# Elastic constant C44 and density of crystals of two elements

This table covers 14 crystals of two elements. For each crystal it gives the elastic constant C44 and density. The values come from calculations with PET-MAD-S 1.6 in UPET 0.3.1.

```
crystal              C44 (GPa)  density (g/cm³)
Be2C (antifluorite)        194            2.464
NbRh3 (Cu3Au type)         167           11.534
RhMo3 (Pm-3n)               75           10.670
MoO3 (ReO3 type)            60            4.386
SiGe3 (P-4m2)               52            4.614
NbCu (P4/nmm)               51            8.547
LiZn (CsCl type)            45            4.198
LuHg (CsCl type)            44           13.156
ZrNi (CsCl type)            14            7.634
Li7Mg (Im-3m)               12            0.716
Cs2S (P6_3/mmc)             11            4.328
PbSe (wurtzite)             11            6.597
YF3 (ReO3 type)              9            2.949
TlCl (rock salt)             2            5.970
```

Compare the elastic constant C44 with the density. No clear pattern appears. No crystal in the table has an elastic constant C44 above that of Be2C, which is 194 GPa. No crystal has one below that of TlCl, which is 2 GPa.